Listed below are 10 films with (110) faces with their electron affinity, ionisation energy and band gap. The values were calculated in CP2K 2026.2 at the PBE level. The calculations used structures previously relaxed with r2SCAN.

\begin{tabular}{lrrrrr}
\hline
crystal & crystal structure & film & electron affinity (eV) & ionisation energy (eV) & band gap (eV) \\
\hline
Rb2SiF6(110) & Fm-3m & 9.2 Å & 1.519 & 8.1 & 6.55 \\
SiO2(110) & I-42d & 5.3 Å & 3.069 & 7.6 & 4.51 \\
LuPO4(110) & I4\_1/amd & 9.6 Å & 2.809 & 7.5 & 4.67 \\
LiF(110) & rock salt & 4.3 Å & 1.079 & 6.8 & 5.74 \\
RbBr(110) & rock salt & 14.9 Å & 1.711 & 5.4 & 3.69 \\
Ba2YTaO6(110) & Fm-3m & 8.9 Å & 3.098 & 5.3 & 2.21 \\
Ge(110) & diamond & 14.3 Å, H-capped & 3.743 & 4.3 & 0.53 \\
ZrCoBi(110) & half-Heusler & 11.0 Å & 3.864 & 4.0 & 0.15 \\
LaSO(110) & Cmce & 5.4 Å & 1.784 & 3.8 & 2.05 \\
Rb2Se(110) & antifluorite & 11.5 Å & 1.742 & 3.3 & 1.55 \\
\hline
\end{tabular}

Crystals with a larger band gap mostly had a higher ionisation energy as well. LiF(110) and SiO2(110) went against this. With a band gap of 5.74 eV, LiF(110) exceeded SiO2(110), at 4.51 eV, yet the ionisation energy of LiF(110) was 6.8 eV and thus lower than the 7.6 eV of SiO2(110). The calculated band gap was largest for Rb2SiF6(110) (6.55 eV) and smallest for ZrCoBi(110) (0.15 eV).